Lattice parameter a and density of crystals of the Cu3Au type from calculation

We calculate the lattice parameter a and density of 12 crystals of the Cu3Au type with PBE, using VASP 6.6.1, and collect the results in the table below. You do not need a calculation for the mean atomic mass, since the formula already gives it.

```
crystal  a (Å)  mean atomic mass (u)  density (g/cm³)
Ru3S      3.80                  83.8            10.16
Ba3Mg     5.87                 109.1             3.58
HfIr3     3.96                 188.8            20.13
Sn3Se     4.75                 108.8             6.73
Mg3W      4.20                  64.2             5.76
Sr3Ni     5.28                  80.4             3.63
CaV3      4.10                  48.2             4.64
BeBi3     4.83                 159.0             9.40
Na3Mn     4.86                  31.0             1.79
NaHf3     4.49                 139.6            10.25
RePb3     4.65                 202.0            13.33
HfRh3     3.94                 121.8            13.23
```

As the density rises, the mean atomic mass tends to rise too. Compare Mg3W and Ba3Mg: the density is 5.76 g/cm³ for Mg3W and 3.58 g/cm³ for Ba3Mg, while the mean atomic mass is 64.2 u and 109.1 u. So Mg3W has the higher density but a lower mean atomic mass. Ba3Mg carries the heavier atoms, yet Mg3W is the denser crystal. This follows from the space each atom takes: 50.6 Å³ in Ba3Mg against 18.5 Å³ in Mg3W. A similar density does not guarantee a similar mean atomic mass: RePb3 and HfRh3 have 13.33 g/cm³ and 13.23 g/cm³, but 202.0 u and 121.8 u. The 3 crystals that contain hafnium have a mean density of 14.54 g/cm³. The others average 6.56 g/cm³.